Comparison of ionisation energy and band gap across sheets that contain bismuth

This page collects the ionisation energy and band gap of 8 sheets that contain bismuth, as calculated with SCAN in VASP. For the structures, we used geometries relaxed with PBE+D3(BJ).

\begin{tabular}{lrrr}
\hline
crystal & form & ionisation energy (eV) & band gap (eV) \\
\hline
Bi2Te2Se & 2 layers & 5.168 & 0.6 \\
MnBi2Te4 & 2 layers & 4.614 & 0.5 \\
BiSbTeSe2 & single layer & 5.766 & 1.0 \\
BiSbTe2Se & single layer & 5.232 & 0.9 \\
MnBiSbTe4 & single layer & 4.653 & 0.6 \\
BiI3 & 2 layers & 6.617 & 2.5 \\
BiSbTe3 & single layer & 5.199 & 0.9 \\
Bi2Sb2Te3S3 & single layer & 5.582 & 0.9 \\
\hline
\end{tabular}

BiI3 has the highest ionisation energy in the table, at 6.617 eV, while MnBi2Te4 has the lowest ionisation energy, at 4.614 eV. There is a general tendency here: where the band gap is larger, the ionisation energy is usually higher as well.